### Computed maximum shift of a host atom and density of states near the Fermi level: point defects in crystals that contain carbon

The table lists maximum shift of a host atom and density of states near the Fermi level for 9 point defects in crystals that contain carbon, calculated with r2SCAN+D3(BJ)-ATM in the unnamed code.

```
crystal	crystal structure	defect	max. shift of a host atom (Å)	DOS within 0.4 eV of the Fermi level (states/eV per atom)
Zr3CN	R-3	C interstitial, cell of 31 atoms	0.14	0.484
Ti3Mo3P4C2	P-3m1	Ti interstitial, cell of 49 atoms	1.80	0.394
Ti6Ga2C	P4/mmm	Ti vacancy (12-fold site), cell of 35 atoms	0.21	0.895
Ti3WC4	R-3m	C interstitial, cell of 33 atoms	0.48	0.265
Si2GeC	P3m1	Ge-on-C antisite (site 2 of 2), cell of 32 atoms	0.47	0.102
TiTaAlC	P6_3mc	Ta-on-Ti antisite, cell of 32 atoms	0.02	0.314
Ti3VSi2C2	P3m1	Ti vacancy (site 2 of 3), cell of 31 atoms	0.13	0.443
Hf3GaC	Cmcm	Hf interstitial, cell of 31 atoms	0.80	0.471
TiMoSi2C4	P3m1	Si vacancy (site 2 of 2), cell of 31 atoms	0.30	0.241
```

In this set, the maximum shift of a host atom does not follow the density of states near the Fermi level in any clear way. The largest maximum shift of a host atom belongs to the Ti interstitial in Ti3Mo3P4C2 (1.80 Å), the smallest to the Ta-on-Ti antisite in TiTaAlC (0.02 Å).